### Crystals of space group C2 that contain sulfur: volume per atom and density

The volume per atom and density shown here were obtained from PET-OMat-S+D3(BJ) calculations in UPET 0.3.1 for 9 crystals of space group C2 that contain sulfur. The mean atomic mass followed from the formula and was therefore not one of the calculated results.

```
crystal    mean atomic mass (u)  volume per atom (Å³)  density (g/cm³)
Cu4SiCS6                   40.6                  17.3              3.9
ZnCdAs2S6                  52.0                  21.7              4.0
Se2S                       63.3                  24.4              4.3
ZnCd2S3                    64.4                  23.1              4.6
Li6HS2Cl                   14.2                  16.0              1.5
Cd6TeS5                    80.2                  26.6              5.0
Li6HS2I                    23.4                  17.0              2.3
Hg3TeS2                   132.2                  26.2              8.4
Li6HS2Br                   18.7                  16.3              1.9
```

At the top end, the volume per atom of Cd6TeS5 was 26.6 Å³. At the bottom end was Li6HS2Cl, with a volume per atom of 16.0 Å³. When the crystals were compared, those with a larger volume per atom mostly also had a higher density. This did not hold for Se2S and ZnCd2S3. The volume per atom of Se2S was larger, 24.4 Å³ against 23.1 Å³, yet its density was lower, 4.3 g/cm³ against 4.6 g/cm³. The relation used was that density is the mean atomic mass over the volume per atom. Taking mass in u and volume in Å³, multiplying by 1.6605 gave g/cm³.